# Crystals of space group Cmmm that contain oxygen compared by volume per atom and density

None of the numbers in this table were measured. They are the volume per atom and density of 15 crystals of space group Cmmm that contain oxygen, computed with MACE-MPA-0 in MACE.

\begin{tabular}{lrr}
\hline
crystal & volume per atom (Å³) & density (g/cm³) \\
\hline
Mg5ZnO6 & 9.733 & 4.022 \\
ZnCu3O4 & 9.787 & 6.787 \\
Ti3WO8 & 11.122 & 5.666 \\
GeTeO4 & 12.258 & 5.966 \\
ZrHf2VO8 & 12.346 & 7.029 \\
ZrHf2TiO8 & 12.354 & 6.990 \\
Hf2Sn3O10 & 12.649 & 7.641 \\
Sr3Ti2SnO9 & 12.750 & 5.394 \\
BaTi3Pb2O9 & 12.753 & 7.285 \\
SiGeS2O2 & 13.519 & 4.030 \\
WMoO6 & 15.611 & 4.997 \\
TaSeO & 16.820 & 9.080 \\
GePbS2O2 & 17.513 & 5.941 \\
Na6AgAuO4 & 18.575 & 3.775 \\
VBiSe2O2 & 19.577 & 6.360 \\
\hline
\end{tabular}

The highest density belongs to TaSeO (9.080 g/cm³), while Na6AgAuO4 has the lowest (3.775 g/cm³). Among these crystals, no consistent link between the volume per atom and the density stands out. To find a crystal's density, one divides the mean atomic mass by the volume per atom. Taking the mass in u and the volume in Å³, the quotient times 1.6605 is the density in g/cm³. On average, the density is 7.220 g/cm³ for the 3 crystals that contain hafnium and 5.775 g/cm³ for the remaining ones. Hf2Sn3O10 and Sr3Ti2SnO9 are a near match in volume per atom (12.649 Å³ and 12.750 Å³) but not in density, which is 7.641 g/cm³ for Hf2Sn3O10 and 5.394 g/cm³ for Sr3Ti2SnO9.